Maximum zone-centre phonon frequency without LO shift, minimum optical phonon frequency and mean nearest-neighbour distance across crystals that contain sodium

Using MACE with MACE-MPA-0, we obtained the maximum zone-centre phonon frequency without LO shift, minimum optical phonon frequency and mean nearest-neighbour distance of 9 crystals that contain sodium, listed in the table below.

```
crystal     structure  max. phonon at Γ, no LO shift (cm⁻¹)  min. optical phonon at Γ (cm⁻¹)  mean nearest-neighbour distance (Å)
Na3Sb        P6_3/mmc                                 188.2                             45.3                               3.1212
Na3P            Fm-3m                                 204.1                             99.5                               3.0357
NaMg4As2P      P4/mmm                                 291.2                            -36.8                               2.7580
NaLiAl2S4      C222_1                                 466.9                             28.4                               2.3356
Na7AgO4          R-3m                                 479.4                           -104.1                               2.1529
Na2TiPbO4       I-4m2                                 554.6                           -401.4                               2.1522
NaRu2BiO6        P4mm                                 691.6                            -45.5                               2.0765
NaLaTi2O6        Amm2                                 782.0                             44.3                               2.0640
NaLiTaNbO6         C2                                 735.3                             51.3                               2.0185
```

Knowing the maximum zone-centre phonon frequency without LO shift of a crystal here says little about its minimum optical phonon frequency. The minimum optical phonon frequency spans from -401.4 cm⁻¹ for Na2TiPbO4 to 99.5 cm⁻¹ for Na3P.

A negative value in the phonon table marks an imaginary frequency. The structure with that frequency is not stable in this form.